## Crystals that contain tantalum and their computed elastic constant C12, mean nearest-neighbour distance and formation energy

The table lists elastic constant C12, mean nearest-neighbour distance and formation energy for 10 crystals that contain tantalum. All values were calculated with SevenNet-0 in SevenNet.

```
crystal	structure	C12 (GPa)	mean nearest-neighbour distance (Å)	formation energy (eV/atom)
Ba2TiTaO6	P4/mmm	104.5	2.189	-3.06
Ba2TaAlO6	P4/mmm	100.7	2.153	-2.99
Li2TaNbO6	R-3	47.6	2.006	-2.61
Li2Ta3NbAg2O12	R3	67.1	2.002	-2.31
TaNbAg2O6	R-3	114.3	2.100	-1.91
Ti2TaSiC2	P-6m2	139.2	2.232	-0.83
Ta2VCN2	P3m1	179.5	2.188	-0.70
TaWCN	P3m1	284.9	2.213	-0.29
Ti2TaCo8W	R3m	169.7	2.470	-0.26
TaCrC2	R-3m	220.4	2.139	-0.22
```

As a tendency, a higher elastic constant C12 goes with a higher formation energy. Ba2TiTaO6 and Li2TaNbO6 go against the tendency. The elastic constant C12 is higher for Ba2TiTaO6, at 104.5 GPa against 47.6 GPa. Its formation energy is still lower, at -3.06 eV/atom against -2.61 eV/atom. The 5 crystals that contain oxygen have a mean elastic constant C12 of 86.8 GPa. The others average 198.7 GPa. The elastic constant C12 ranges from 47.6 GPa for Li2TaNbO6 to 284.9 GPa for TaWCN.